**Calculated outward shift of the neighbours and gap between filled and empty levels for point defects in crystals that contain hafnium**

The 8 point defects in crystals that contain hafnium in the following table were each treated with PBE in VASP 6.6.1, and the table shows the calculated outward shift of the neighbours and gap between filled and empty levels.

| crystal | crystal structure | defect | mean outward shift of neighbours (Å) | gap between filled and empty levels (eV) |
|---|---|---|---|---|
| HfTiO4 | I-4m2 | Ti vacancy, cell of 29 atoms | 0.2 | 0.1 |
| Hf4Si2GeSnO16 | P-4m2 | O vacancy (site 1 of 4), cell of 23 atoms | -0.2 | 1.5 |
| Hf3N4 | I-43d | N vacancy, cell of 27 atoms | 0.0 | 0.0 |
| Ba3Hf2SnO9 | P-3m1 | Hf-on-Ba antisite (site 1 of 2), cell of 30 atoms | 0.0 | 2.2 |
| Zr2HfTiO8 | P-42m | Zr vacancy, cell of 23 atoms | 0.2 | 0.0 |
| ZrHf3O8 | P-4m2 | Hf vacancy (site 1 of 2), cell of 47 atoms | 0.1 | 0.2 |
| HfO2 | P4_2/mnm | Hf vacancy, cell of 23 atoms | 0.2 | 0.0 |
| Hf3TiSe8 | – | Se-on-Hf antisite, sheet, cell of 36 atoms | 0.0 | 0.4 |

There is a general tendency for the gap between filled and empty levels to fall as the outward shift of the neighbours rises: a larger outward shift of the neighbours mostly goes with a smaller gap between filled and empty levels. Compare the Ti vacancy in HfTiO4 with the N vacancy in Hf3N4: the Ti vacancy in HfTiO4 has the larger outward shift of the neighbours (0.2 Å against 0.0 Å) but the larger gap between filled and empty levels (0.1 eV against 0.0 eV).